My calculations with r2SCAN+rVV10 in VASP 6.6.1 gave the maximum zone-centre phonon frequency without LO shift, effective electron mass and effective hole mass of the 15 crystals of two elements shown in the table.

| crystal | structure | max. phonon at Γ, no LO shift (cm⁻¹) | electron mass (mₑ) | hole mass (mₑ) |
|---|---|---|---|---|
| B2Te3 | R-3c | 675 | 0.2 | 0.34 |
| MoSe2 | R3m | 352 | 0.6 | 0.91 |
| InTe | P6_3/mmc | 207 | 0.3 | 0.19 |
| B2S3 | R-3c | 875 | 0.4 | 0.56 |
| BN | Fmm2 | 1364 | 0.5 | 0.93 |
| InSe | P6_3/mmc | 228 | 0.1 | 0.22 |
| MoS2 | P6_3/mmc | 473 | 0.6 | 0.73 |
| MoO3 | P2_1/m | 1039 | 1.1 | 1.70 |
| GeSe | Pnma | 236 | 0.3 | 1.15 |
| GeO | P4/nmm | 517 | 0.3 | 1.34 |
| SiS2 | Ibam | 623 | 0.9 | 1.53 |
| WS2 | P6_3/mmc | 441 | 0.5 | 0.65 |
| PbS | P6_3mc | 248 | 0.2 | 0.40 |
| CdTe | zinc blende | 141 | 0.1 | 0.20 |
| SnSe | Pnma | 193 | 0.2 | 0.32 |

Crystals with a larger effective hole mass mostly have a higher maximum zone-centre phonon frequency without LO shift as well, though this is a tendency and not a strict rule. For GeSe and B2Te3, the relation is reversed. The effective hole mass of GeSe is larger (1.15 mₑ against 0.34 mₑ), but its maximum zone-centre phonon frequency without LO shift is lower (236 cm⁻¹ against 675 cm⁻¹). The maximum zone-centre phonon frequency without LO shift ranges from 141 cm⁻¹ for CdTe to 1364 cm⁻¹ for BN.